## Computed mean nearest-neighbour distance and formation energy for crystals of three elements

For 8 crystals of three elements, the mean nearest-neighbour distance and formation energy were calculated with r2SCAN, using VASP, and are collected in the table. The mean atomic mass is derived from the chemical formula rather than from the calculations.

```
crystal             mean nearest-neighbour distance (Å)  mean atomic mass (u)  formation energy (eV/atom)
GaInSe3 (P6_3/mmc)                                 2.60                    84                      -0.506
Ga2PbTe4 (Cccm)                                    2.75                   122                      -0.417
HgPt2Te3 (P-3m1)                                   2.68                   162                      -0.408
SrCaCd2 (Heusler)                                  3.41                    88                      -0.351
MgCu2Se2 (P-4m2)                                   2.52                    62                      -0.580
ZrRuAs (P-62m)                                     2.61                    89                      -0.955
Sr3SiO (Imma)                                      2.67                    61                      -1.500
TiSi4C5 (R3m)                                      1.90                    22                      -0.298
```

Within this set, the mean nearest-neighbour distance and the formation energy vary without a clear connection. Although the mean nearest-neighbour distance is almost equal for HgPt2Te3 (2.68 Å) and Sr3SiO (2.67 Å), the formation energy differs clearly, at -0.408 eV/atom against -1.500 eV/atom.